This table records the lattice parameter b, Fermi velocity and lattice parameter c obtained for 9 crystals of space group Pmmm. All values were calculated with TPSS in VASP.

| crystal | b (Å) | mean Fermi velocity (×10⁵ m/s) | c (Å) |
|---|---|---|---|
| NbCoNiIr | 3.721 | 3.3 | 3.81 |
| MnNiPdPt | 3.832 | 3.6 | 3.86 |
| CoNiIrW | 3.652 | 2.5 | 3.78 |
| TiAl2Mo | 4.114 | 4.1 | 5.49 |
| TiAl2W | 4.117 | 4.3 | 5.50 |
| TaCoNiIr | 3.718 | 3.2 | 3.80 |
| TiNbAl2 | 4.065 | 4.0 | 5.64 |
| TiCoNiIr | 3.680 | 3.2 | 3.69 |
| CoNiIrMo | 3.644 | 2.4 | 3.78 |

TiAl2W had the highest Fermi velocity in the table (4.3 ×10⁵ m/s), and CoNiIrMo had the lowest Fermi velocity (2.4 ×10⁵ m/s). As a tendency, the lattice parameter b was larger for crystals with a higher Fermi velocity.